Point defects in crystals that contain carbon and their calculated outward shift of the neighbours, maximum shift of a host atom and defect formation energy

Below, outward shift of the neighbours, maximum shift of a host atom and defect formation energy for 9 point defects in crystals that contain carbon. All of it was calculated in the unnamed code at the r2SCAN+D3(BJ) level.

```
crystal   crystal structure                                                    defect  mean outward shift of neighbours (Å)  max. shift of a host atom (Å)  defect formation energy (eV)
Nb10Si6C              P-31m                Nb vacancy (site 2 of 3), cell of 33 atoms                                  -0.1                           0.13                          2.06
WSiC2                  P3m1          Si-on-W antisite (site 2 of 3), cell of 48 atoms                                  -0.2                           0.16                         -0.89
Ti3CN2                P-3m1                               C vacancy, cell of 23 atoms                                   0.1                           0.07                          1.54
ZrTa5C6               P-3m1                              Zr vacancy, cell of 47 atoms                                   0.1                           0.07                          6.14
Nb3AlC2            P6_3/mmc                Nb vacancy (3-fold site), cell of 47 atoms                                   0.0                           0.10                          4.15
Ta2CN                  P3m1                               C vacancy, cell of 35 atoms                                  -0.2                           0.54                          0.33
ZrSiC2                  R3m                              Si vacancy, cell of 63 atoms                                   0.4                           0.55                          7.06
AgCNO                  Cmcm                               N vacancy, cell of 31 atoms                                  -0.6                           1.58                         -0.80
Nb6BC3                 Amm2  B-on-C antisite (next to 1 C and 8 Nb), cell of 30 atoms                                   0.0                           0.33                         -1.17
```

As the outward shift of the neighbours goes up, the defect formation energy mostly goes up with it. The B-on-C antisite in Nb6BC3 breaks this: its outward shift of the neighbours is larger than that of the C vacancy in Ta2CN, 0.0 Å against -0.2 Å, yet its defect formation energy is lower, -1.17 eV against 0.33 eV.

The Si vacancy in ZrSiC2 has the largest outward shift of the neighbours in the table, 0.4 Å, while the N vacancy in AgCNO has the smallest, -0.6 Å. Split the table: the 3 crystals that contain nitrogen average -0.2 Å in outward shift of the neighbours, the remaining ones 0.0 Å.

These are neutral defects. The energies assume that atoms are exchanged with the pure elements.